This data set lists the volume per atom, formation energy, minimum direct gap and effective electron mass of 11 crystals of three elements, all calculated with PBEsol in VASP.

| crystal | volume per atom (Å³) | formation energy (eV/atom) | minimum direct gap (eV) | electron mass (mₑ) |
|---|---|---|---|---|
| Sr3Ta2O8 (R-3m) | 15.58 | -3.02 | 4.12 | 0.42 |
| CaZnO2 (Pmmn) | 11.58 | -2.20 | 2.87 | 0.31 |
| AgSbS2 (R-3) | 21.72 | -0.18 | 0.78 | 0.42 |
| YGa2N3 (I-4m2) | 13.33 | -0.79 | 1.62 | 0.18 |
| Zr3Si3N8 (P31c) | 13.47 | -1.26 | 2.20 | 1.54 |
| La2Ti2O7 (Cmc2_1) | 12.44 | -3.46 | 2.92 | 1.40 |
| Al3B2As5 (R3m) | 19.09 | -0.07 | 0.44 | 0.23 |
| Cd3Te3O10 (P2_1) | 14.61 | -1.13 | 2.18 | 1.32 |
| NaLaS2 (R-3m) | 24.76 | -1.86 | 2.87 | 0.62 |
| Sc2Sn2O7 (Fd-3m) | 11.73 | -2.52 | 2.82 | 0.39 |
| Sc3In5N8 (P-4) | 15.01 | -0.65 | 1.46 | 0.31 |

There is a tendency, with some exceptions, for the minimum direct gap to be smaller in crystals where the formation energy is higher. Compare NaLaS2 with Sc2Sn2O7. Although NaLaS2 has the higher formation energy (-1.86 eV/atom, against -2.52 eV/atom for Sc2Sn2O7), its minimum direct gap of 2.87 eV is larger than the 2.82 eV of Sc2Sn2O7.

Of all crystals in the table, Sr3Ta2O8 has the largest minimum direct gap (4.12 eV) and Al3B2As5 the smallest (0.44 eV). If the table is split into the 5 crystals that contain oxygen and the rest, the mean minimum direct gap is 2.98 eV for the first group and 1.56 eV for the second.